# Single layers: mean nearest-neighbour distance and work function

For 19 single layers, the following table gives the mean nearest-neighbour distance and work function as calculated with LDA in Quantum ESPRESSO.

```
crystal,mean nearest-neighbour distance (Å),work function (eV)
MnPS3,2.12,4.65
HfTe2,2.84,4.94
NbCoS4,2.29,5.38
In2Te3,2.89,5.49
HfSnSe2S2,2.58,6.22
TaBiSe4,2.60,5.68
TaSe2,2.57,5.63
CuSe2C2N2,1.44,5.38
CrS2,2.26,5.23
LiFeI4,2.68,5.72
CuC2S2N2,1.40,5.70
ReTe2,2.67,3.97
MnPSe3,2.30,4.65
VWMoS6,2.35,6.02
GeSeS,2.42,5.84
ZrSnSe4,2.66,5.95
VTe2,2.65,4.86
MnS2,2.27,5.86
NbWMoS6,2.39,6.06
```

Of all the crystals in the table, HfSnSe2S2 has the largest work function at 6.22 eV, while ReTe2 has the smallest work function at 3.97 eV. Knowing the work function of a crystal here tells you little about its mean nearest-neighbour distance.